# Calculated elastic constant C11, transverse speed of sound and Poisson's ratio of crystals that contain lanthanum

Here are 9 crystals that contain lanthanum with their elastic constant C11, transverse speed of sound and Poisson's ratio, all calculated with PBEsol in SIESTA.

| crystal | structure | C11 (GPa) | transverse speed of sound (km/s) | Poisson's ratio |
|---|---|---|---|---|
| La3In | Cu3Au type | 64 | 1.8 | 0.28 |
| LaZn | CsCl type | 69 | 2.0 | 0.28 |
| LaMg2Ag | Heusler | 73 | 1.9 | 0.33 |
| LaTl3 | Cu3Au type | 73 | 1.4 | 0.31 |
| Li2LaPb | Heusler | 83 | 2.1 | 0.22 |
| LaIn3 | Cu3Au type | 96 | 2.0 | 0.27 |
| La2P | I4/mmm | 107 | 2.4 | 0.27 |
| LaGa3 | Cu3Au type | 121 | 2.4 | 0.25 |
| LaZnSi | P6_3/mmc | 191 | 3.3 | 0.20 |

The elastic constant C11 is highest for LaZnSi, at 191 GPa, and lowest for La3In, at 64 GPa. On the whole, the elastic constant C11 rises with the transverse speed of sound: where the transverse speed of sound is higher, the elastic constant C11 tends to be higher too.

Against this tendency, LaZn has a higher transverse speed of sound than LaMg2Ag (2.0 km/s against 1.9 km/s) and yet a lower elastic constant C11 (69 GPa against 73 GPa). With one element going down a group (LaGa3 121 GPa, LaIn3 96 GPa, LaTl3 73 GPa), the elastic constant C11 falls step by step.